**Calculated density, elastic constant C44 and elastic constant C33 for crystals of space group P-3m1**

This page lists the density, elastic constant C44 and elastic constant C33 of 9 crystals of space group P-3m1. I calculated all values with PET-OMat-S in UPET.

```
crystal       density (g/cm³)  C44 (GPa)  C33 (GPa)
Cd3Ag2Au3Pd4             12.3      15.71        189
TaMo3N4                  10.6     220.28        716
Mn3In2Co6Sb               9.0      65.20        293
AlCu2Ag                   7.6      32.11        204
Zr5TaSi2C4                6.9     117.89        284
CeIn2As2                  6.4      21.60         78
BaSrIn4As4                5.4      28.65         77
Mg4ZnCdO6                 4.9      57.37        291
BaSi2                     4.2      47.60         58
```

Of all entries, TaMo3N4 has the highest elastic constant C33, at 716 GPa, and BaSi2 has the lowest, at 58 GPa. On the whole, elastic constant C44 rises with elastic constant C33 in this table, with some exceptions. One case against the trend: for Cd3Ag2Au3Pd4 the elastic constant C33 is 189 GPa and the elastic constant C44 is 15.71 GPa, for BaSi2 the elastic constant C33 is 58 GPa and the elastic constant C44 is 47.60 GPa. The higher elastic constant C33 here comes with the lower elastic constant C44.